# A survey of formation energy and minimum optical phonon frequency in crystals that contain nitrogen

Below, 9 crystals that contain nitrogen are compared by their formation energy and minimum optical phonon frequency, each calculated with LDA as implemented in VASP 6.6.1.

| crystal | formation energy (eV/atom) | min. optical phonon at Γ (cm⁻¹) |
|---|---|---|
| Cs2Zn3N2O (P6/mmm) | -0.104 | -150.82 |
| In3BN4 (Cm) | -0.139 | -459.17 |
| WMoN2 (P3m1) | -0.470 | 89.01 |
| HfWN (P31m) | -1.089 | 108.72 |
| Al3PN2 (Imm2) | -1.167 | 182.26 |
| ZrMo2N3 (P6_322) | -1.172 | 126.89 |
| LiSi2N3 (Cmc2_1) | -1.486 | 256.12 |
| TiSiN2O (Cc) | -1.993 | 141.00 |
| TaNO (P2_1/c) | -2.341 | 135.56 |

The highest minimum optical phonon frequency in the table belongs to LiSi2N3 (256.12 cm⁻¹), and the lowest to In3BN4 (-459.17 cm⁻¹). In this set the minimum optical phonon frequency and the formation energy pull in opposite directions: where the minimum optical phonon frequency is higher, the formation energy is mostly lower. Still, there are departures from the trend, such as Al3PN2 and TaNO. Here Al3PN2 has the higher minimum optical phonon frequency, at 182.26 cm⁻¹ against 135.56 cm⁻¹, while its formation energy is higher, at -1.167 eV/atom against -2.341 eV/atom.

Negative values in the phonon frequencies should be read as imaginary frequencies. Where they appear, the structure is not stable in this form.